## Crystals of four elements: effective electron mass and minimum direct gap

Calculation setup: PBEsol, code GPAW 26.7.0. The table gives effective electron mass and minimum direct gap for 10 crystals of four elements. Mean atomic mass comes from the formula alone, not from the calculations.

| crystal | electron mass (mₑ) | mean atomic mass (u) | minimum direct gap (eV) |
|---|---|---|---|
| ZrSiGeO6 (P2) | 0.75 | 32.0 | 4.70 |
| CsY2CuS4 (Cmcm) | 0.68 | 62.8 | 1.02 |
| Rb2SnPbF6 (P4/mmm) | 0.41 | 61.1 | 1.87 |
| ZrSi2Ge3N8 (C2) | 0.35 | 34.1 | 1.76 |
| LaLu2AlO6 (I4/m) | 0.34 | 61.2 | 2.27 |
| CsKMgSe2 (P-4m2) | 0.29 | 70.9 | 1.78 |
| Sc2GaInO6 (P-3m1) | 0.28 | 37.0 | 2.07 |
| NaIn2AgS4 (C2/m) | 0.15 | 61.1 | 0.98 |
| KNaMg2As2 (P4mm) | 0.13 | 43.4 | 0.97 |
| Al3InSbAs3 (Ima2) | 0.09 | 67.8 | 0.61 |

Effective electron mass ranges from 0.09 mₑ for Al3InSbAs3 to 0.75 mₑ for ZrSiGeO6. Crystals with a larger minimum direct gap tend to have a larger effective electron mass as well, though not without exceptions. Compare Sc2GaInO6 with CsY2CuS4: minimum direct gap 2.07 eV against 1.02 eV, so Sc2GaInO6 has the larger minimum direct gap. Its effective electron mass, 0.28 mₑ, is still smaller than the 0.68 mₑ of CsY2CuS4. Another case of this kind concerns LaLu2AlO6 and Rb2SnPbF6. Of the two, LaLu2AlO6 has the larger minimum direct gap, 2.27 eV as opposed to 1.87 eV, whereas its effective electron mass is smaller: 0.34 mₑ against 0.41 mₑ for Rb2SnPbF6. The 3 crystals that contain indium have a mean effective electron mass of 0.17 mₑ, the rest a mean of 0.42 mₑ. Keep in mind that a calculation like this says nothing about whether each crystal can actually be made, and some are purely hypothetical.